For 8 crystals that contain iodine, the volume per atom, density, effective hole mass and minimum direct gap were calculated with PBE, using VASP 6.6.1, and are collected in the table that follows.

| crystal | volume per atom (Å³) | density (g/cm³) | hole mass (mₑ) | minimum direct gap (eV) |
|---|---|---|---|---|
| RbI (rock salt) | 52.5 | 3.356 | 1.2 | 3.770 |
| K3ICl2 (P-6m2) | 36.9 | 2.360 | 1.2 | 3.387 |
| CsRbMg2I6 (P-6m2) | 42.9 | 3.977 | 1.1 | 3.183 |
| CsGeI2Br (Pmmm) | 40.7 | 4.404 | 0.4 | 1.884 |
| Na3CuI4 (R-3m) | 31.5 | 4.225 | 1.5 | 1.755 |
| In2Tl2IBr2Cl (P4mm) | 35.2 | 5.659 | 0.4 | 1.553 |
| Cs2RbPb3I9 (P-3m1) | 52.2 | 4.489 | 0.2 | 1.479 |
| CuAg3I4 (P-43m) | 34.1 | 5.447 | 0.5 | 1.105 |

In most cases, the crystals whose minimum direct gap is larger are those whose density is lower. One exception is RbI. Its minimum direct gap of 3.770 eV exceeds the 3.387 eV of K3ICl2, while its density, at 3.356 g/cm³, is higher than that of K3ICl2, at 2.360 g/cm³. Among these crystals, RbI has the largest minimum direct gap and CuAg3I4 the smallest. The mean minimum direct gap is 2.811 eV among the 3 crystals that contain rubidium and 1.937 eV among the rest. Volumes calculated with PBE tend to be slightly larger than measured ones, so the densities are slightly too low.